This table holds the lattice parameter a and density of 14 crystals of space group I-42d, calculated with SevenNet-l3i5+D3(BJ) in SevenNet 0.13.0. Unlike the other columns, the mean atomic mass follows directly from the formula.

```
crystal	mean atomic mass (u)	a (Å)	density (g/cm³)
GaCuSe2	73	5.59	5.6
InCuSe2	84	5.78	5.7
CdSiAs2	73	5.93	5.1
AlAgTe2	98	6.36	5.4
MgSiAs2	51	5.94	3.6
SnS2	61	5.60	3.8
AlCuSe2	62	5.57	4.8
GaAgTe2	108	6.33	6.0
SnTe2	125	6.09	5.8
SnO2	50	5.79	3.8
SnSe2	92	5.81	5.0
ZnGeP2	50	5.43	4.2
AgInTe2	119	6.46	5.9
MgCdSe2	74	6.01	4.5
```

Of all entries, AgInTe2 comes out with the largest lattice parameter a (6.46 Å). The smallest lattice parameter a is that of ZnGeP2, at 5.43 Å. As a rule in this table, a larger lattice parameter a goes together with a higher mean atomic mass. I note MgSiAs2 against InCuSe2 as an exception: the lattice parameter a is 5.94 Å vs. 5.78 Å, so the lattice parameter a of MgSiAs2 is larger, while its mean atomic mass, 51 u, is lower than the 84 u I get for InCuSe2. SnO2 and AlCuSe2 also go against the trend: SnO2 has the larger lattice parameter a (5.79 Å against 5.57 Å), yet its mean atomic mass is lower, 50 u against 62 u for AlCuSe2.